All entries in the table below, the effective electron mass, density and volume per atom of 8 crystals of four elements, are results of calculations with PBEsol performed in the unnamed code.

| crystal | electron mass (mₑ) | density (g/cm³) | volume per atom (Å³) |
|---|---|---|---|
| Mg3ZnHg2O6 (C2) | 0.1 | 6.519 | 13.5 |
| LaMg2TaO6 (C2/m) | 0.6 | 5.774 | 13.4 |
| Ti2SnPb3O9 (Pmm2) | 0.6 | 8.370 | 13.0 |
| Sr2ZrPbO6 (Amm2) | 0.3 | 6.436 | 14.7 |
| Ga2Cu2Se3S (C2) | 0.1 | 5.392 | 20.6 |
| Cu4Bi3SbS8 (Pm) | 0.5 | 6.263 | 20.9 |
| Ca2PH3O6 (P-62m) | 0.5 | 2.840 | 10.2 |
| Sc3AlIn2N6 (P31m) | 0.2 | 4.788 | 13.7 |

The density spans a range from 2.840 g/cm³ for Ca2PH3O6 to 8.370 g/cm³ for Ti2SnPb3O9. Knowing the effective electron mass of a crystal here tells us little about its density, since the two do not appear to be related in any clear way.